For 10 crystals of two elements, maximum atomic spin moments were computed at the AM05 level with Quantum ESPRESSO, as listed below. All geometries come from a prior relaxation with PBEsol. Unlike the other columns, mean atomic mass follows directly from the formula.

| crystal | structure | mean atomic mass (u) | max. spin moment of an atom (μB) |
|---|---|---|---|
| VO2 | fluorite | 28 | 0.9 |
| Fe3N4 | Fd-3m | 32 | 1.3 |
| CoO | rock salt | 37 | 2.4 |
| TiP | P6_3/mmc | 39 | 0.0 |
| TiP | WC type | 39 | 0.4 |
| CoCu | WC type | 61 | 1.6 |
| YCo5 | P6/mmm | 64 | 1.6 |
| Fe2Pd | P-6m2 | 73 | 2.9 |
| Ni3Pt | Cu3Au type | 93 | 0.8 |
| NiPt3 | Cu3Au type | 161 | 0.6 |

The maximum atomic spin moment ranges from 0.0 μB for TiP (P6_3/mmc) to 2.9 μB for Fe2Pd. Sorting by mean atomic mass gives no recognizable pattern in maximum atomic spin moment. 3 entries contain cobalt. Their maximum atomic spin moment averages 1.9 μB, compared with 1.0 μB for the others.